Densities of crystals of two elements

For 17 crystals of two elements, the densities were calculated with PBE0, using the unnamed plane-wave code, and are listed in the table. The column for mean atomic mass needs no calculation, since the formula determines it.

| crystal | structure | mean atomic mass (u) | density (g/cm³) |
|---|---|---|---|
| SiO2 | P4_2/nmc | 20.03 | 3.05 |
| CdS | rock salt | 72.23 | 5.90 |
| SnSe | rock salt | 98.84 | 6.07 |
| BeTe | rock salt | 68.31 | 5.95 |
| SiS2 | I-42d | 30.74 | 2.29 |
| PbS | WC type | 119.63 | 7.39 |
| AlRu | CsCl type | 64.03 | 8.05 |
| CdS | wurtzite | 72.23 | 4.72 |
| PbTe | rock salt | 167.40 | 8.02 |
| HfO2 | P4_2/nmc | 70.16 | 10.50 |
| SnO | CsCl type | 67.35 | 7.55 |
| SiO2 | P6_422 | 20.03 | 2.44 |
| CaO | rock salt | 28.04 | 3.38 |
| KCl | CsCl type | 37.27 | 2.23 |
| Mg2Sn | antifluorite | 55.77 | 3.60 |
| K2S | antifluorite | 36.75 | 1.80 |
| MgO | WC type | 20.15 | 3.48 |

Among these crystals, HfO2 has the highest density (10.50 g/cm³) and K2S the lowest (1.80 g/cm³). As a rule, the mean atomic mass is higher where the density is higher, though the trend is not strict. The trend does not hold for AlRu and CdS (rock salt). Although AlRu has a higher density (8.05 g/cm³ versus 5.90 g/cm³), its mean atomic mass is lower, at 64.03 u compared with 72.23 u. The lower density of CdS (rock salt) comes from the room its atoms occupy: 20.3 Å³ per atom, against 13.2 Å³ for AlRu. This outweighs their greater mass, because density is mean atomic mass over volume per atom. The density of AlRu, 8.05 g/cm³, is close to the 8.02 g/cm³ of PbTe. Their values of the mean atomic mass are well apart, 64.03 u and 167.40 u.